**Results for crystals that contain platinum: Debye temperature and elastic constant C44**

The table lists Debye temperature and elastic constant C44 for 9 crystals that contain platinum. We compute all values with PBEsol in VASP.

```
crystal              elastic Debye temperature (K)  C44 (GPa)
Tl2PtCl6 (Fm-3m)                               142         11
Li2Pt (P6/mmm)                                 272         19
PtTe2 (Pa-3)                                   197         30
AgPt (P-3m1)                                   263         37
Ti2NbPt (Heusler)                              361         66
CaPt2 (cubic Laves)                            288         80
GaPt7 (Fm-3m)                                  260         85
CuPt7 (Fm-3m)                                  288        109
PtRu2 (CdI2 type)                              454        141
```

For the Debye temperature, PtRu2 leads the table with 454 K, and Tl2PtCl6 comes last with 142 K. The elastic constant C44 and the Debye temperature tend to rise together here: a higher elastic constant C44 usually comes with a higher Debye temperature. Compare GaPt7 with Li2Pt: the elastic constant C44 of GaPt7 is higher (85 GPa against 19 GPa), and still its Debye temperature is lower, at 260 K against 272 K.